## Computed mean nearest-neighbour distance and formation energy for crystals of space group P-62m

I ran PBE calculations in GPAW 26.7.0 for 13 crystals of space group P-62m, and the table below gives the mean nearest-neighbour distance and formation energy that came out of them. The mean atomic mass is listed only for reference, since it follows from the formula rather than from the calculations.

```
crystal     mean nearest-neighbour distance (Å)  formation energy (eV/atom)  mean atomic mass (u)
Ti4P2C                                     2.24                       -1.10                    38
KO                                         2.10                       -1.02                    28
HfRhSi                                     2.59                       -1.02                   103
Ba2NaLiAs2                                 3.12                       -0.90                    76
HfAlNi                                     2.57                       -0.65                    88
YAlNi                                      2.70                       -0.61                    58
Al3CuTe2S3                                 2.34                       -0.42                    55
Na2ReSe4                                   2.65                       -0.41                    78
ZrNiCu                                     2.55                       -0.34                    71
MnPdGe                                     2.58                       -0.27                    78
In3CuTe2S3                                 2.46                       -0.21                    84
MnCuP                                      2.34                       -0.14                    50
RuRe5                                      2.73                       -0.03                   172
```

Ba2NaLiAs2 comes out with the largest mean nearest-neighbour distance in the table (3.12 Å), and KO with the smallest mean nearest-neighbour distance (2.10 Å). The mean nearest-neighbour distance and the mean atomic mass broadly go together here, so that a larger mean nearest-neighbour distance usually comes with a higher mean atomic mass. An example that does not follow the pattern is YAlNi, whose mean nearest-neighbour distance of 2.70 Å exceeds the 2.46 Å of In3CuTe2S3, while the mean atomic mass of YAlNi (58 u) is lower than that of In3CuTe2S3 (84 u). Although the mean nearest-neighbour distance of YAlNi (2.70 Å) is close to that of RuRe5 (2.73 Å), the two crystals are quite far apart in mean atomic mass, with 58 u against 172 u.

Calculations like these leave open whether all of the crystals can be made, and some have so far only been described on paper.